## Calculated lattice parameter a and density, crystals with the half-Heusler structure that contain arsenic

The table below lists the lattice parameter a and density of 8 crystals with the half-Heusler structure that contain arsenic, all calculated with PET-OMat-S in UPET 0.3.1.

| crystal | a (Å) | density (g/cm³) |
|---|---|---|
| NaZnAs | 6.35 | 4.23 |
| LiCdAs | 6.34 | 5.05 |
| TmNiAs | 6.03 | 9.15 |
| ZnHgAs | 6.54 | 8.09 |
| LiHgAs | 6.39 | 7.18 |
| MnPtAs | 6.01 | 9.94 |
| ZrCoAs | 5.84 | 7.52 |
| LiZnAs | 5.96 | 4.61 |

The highest density in the table was found for MnPtAs, at 9.94 g/cm³. The lowest density was that of NaZnAs, at 4.23 g/cm³. Comparing the lattice parameter a with the density gave no clear pattern for this set.

The density increased steadily down the group: LiZnAs 4.61 g/cm³, LiCdAs 5.05 g/cm³, LiHgAs 7.18 g/cm³. Mean density: 5.61 g/cm³ for the 3 crystals that contain lithium, 7.79 g/cm³ for the others.